### Crystals that contain boron: transverse speed of sound and formation energy

This data set lists the transverse speed of sound and formation energy of 13 crystals that contain boron, all calculated with PET-MAD-S 1.6 in UPET.

| crystal | transverse speed of sound (km/s) | formation energy (eV/atom) |
|---|---|---|
| InB5N6 (P31m) | 6.9 | -0.863 |
| Ti3VB4 (Pm) | 5.9 | -0.912 |
| TaV2B6 (R-3m) | 5.4 | -0.762 |
| B4SbAsP2 (Pmm2) | 5.2 | -0.109 |
| ZrAlB4 (Pmmm) | 4.8 | -0.488 |
| Ta2VB6 (R-3m) | 4.7 | -0.728 |
| ThTiB4 (Cmmm) | 4.5 | -0.769 |
| WMoB4 (P-6m2) | 4.5 | -0.409 |
| Ga2BP3 (Imm2) | 4.3 | -0.379 |
| AlGaB2As4 (P-42m) | 3.7 | -0.107 |
| Ga2InB2As5 (I-4m2) | 3.1 | -0.079 |
| Y2GaBAs4 (Pm) | 2.8 | -0.725 |
| GaInB2Sb4 (Cm) | 2.5 | 0.260 |

As a general tendency, the formation energy is lower where the transverse speed of sound is higher. B4SbAsP2 and Y2GaBAs4 go against this tendency. The transverse speed of sound of B4SbAsP2 (5.2 km/s) is higher than that of Y2GaBAs4 (2.8 km/s), yet its formation energy (-0.109 eV/atom) is higher than the formation energy of Y2GaBAs4 (-0.725 eV/atom). Another case is ZrAlB4, whose transverse speed of sound of 4.8 km/s is higher than the 4.5 km/s of ThTiB4, while its formation energy, -0.488 eV/atom, is higher than the -0.769 eV/atom of ThTiB4. The formation energy ranges from -0.912 eV/atom for Ti3VB4 to 0.260 eV/atom for GaInB2Sb4. Averaged over the 3 crystals that contain vanadium, the formation energy is -0.801 eV/atom. For the remaining crystals the mean is -0.367 eV/atom.